Table of mean nearest-neighbour distance, shear modulus and minimum optical phonon frequency for crystals that contain arsenic

For 7 crystals that contain arsenic, the table gives the mean nearest-neighbour distance, shear modulus and minimum optical phonon frequency as calculated with PBE in VASP.

| crystal | mean nearest-neighbour distance (Å) | shear modulus (GPa) | min. optical phonon at Γ (cm⁻¹) |
|---|---|---|---|
| RuSbAs (Pmn2_1) | 2.53 | 89 | 93 |
| Ca3AsN (Pm-3m) | 2.58 | 52 | 88 |
| Al2GaAs3 (Imm2) | 2.48 | 40 | 82 |
| In3AsPN (Cm) | 2.35 | 32 | 57 |
| AlInAs2 (R3m) | 2.53 | 31 | 56 |
| Cd2AsBr (P3m1) | 2.68 | 6 | 31 |
| GaInBiAs (Pmm2) | 2.66 | 19 | 31 |

Of the crystals in the table, RuSbAs has the highest shear modulus, 89 GPa, and Cd2AsBr the lowest shear modulus, 6 GPa. On the whole, a higher shear modulus goes with a higher minimum optical phonon frequency.